# Table of surface energy, density of states near the Fermi level and mean nearest-neighbour distance for films that contain molybdenum

For 17 films that contain molybdenum, the table gives the surface energy, density of states near the Fermi level and mean nearest-neighbour distance as calculated in GPAW at the PBE level.

```
crystal          crystal structure    film  surface energy (J/m²)  DOS within 0.2 eV of the Fermi level (states/eV per atom)  mean nearest-neighbour distance (Å)
MoO2(100)                 P4_2/mnm  11.7 Å                    1.2                                                       0.37                                 1.97
WMoN2(110)                    I4mm   4.0 Å                    1.5                                                       0.44                                 1.98
TiMoC(11-20)                  P3m1   7.5 Å                    3.0                                                       0.79                                 2.06
NbWMoC3(010)                  Amm2   8.9 Å                    3.0                                                       0.56                                 2.14
MoGe(001)                    P2_13   5.0 Å                    1.5                                                       0.52                                 2.50
WMoSi3Ge(110)                 P4mm   6.9 Å                    2.0                                                       0.67                                 2.54
MoAs(100)                     Pnma   9.1 Å                    2.0                                                       0.81                                 2.55
TiMoSi2Ge2(100)                 C2   4.2 Å                    1.2                                                       0.49                                 2.57
WMoSi2Ge2(110)                P4mm   9.3 Å                    1.9                                                       0.62                                 2.57
MoSiGe(100)                   I4mm   8.2 Å                    2.2                                                       0.66                                 2.60
W2Mo3(100)                    C2/m   6.5 Å                    3.2                                                       1.09                                 2.63
TiMo(100)                     Cmmm  11.1 Å                    2.4                                                       1.38                                 2.63
W2Mo(110)                     C2/m   9.0 Å                    3.6                                                       0.82                                 2.64
W3Mo4(001)                    C2/m  15.7 Å                    3.2                                                       0.74                                 2.67
TiAl6Mo(010)                  C2/m   7.6 Å                    1.8                                                       0.65                                 2.67
W5Mo2(001)                    C2/m  15.8 Å                    3.4                                                       0.67                                 2.67
NbWMo(001)                    Cmcm  11.4 Å                    2.8                                                       0.78                                 2.72
```

Compared pair by pair, the crystal whose surface energy is higher usually has the higher density of states near the Fermi level too. W5Mo2(001) and TiMo(100) go against this tendency. W5Mo2(001) has the higher surface energy (3.4 J/m² against 2.4 J/m²), yet its density of states near the Fermi level is lower: 0.67 states/eV per atom against 1.38 states/eV per atom. Of all entries, TiMo(100) has the highest density of states near the Fermi level (1.38 states/eV per atom) and MoO2(100) the lowest density of states near the Fermi level (0.37 states/eV per atom).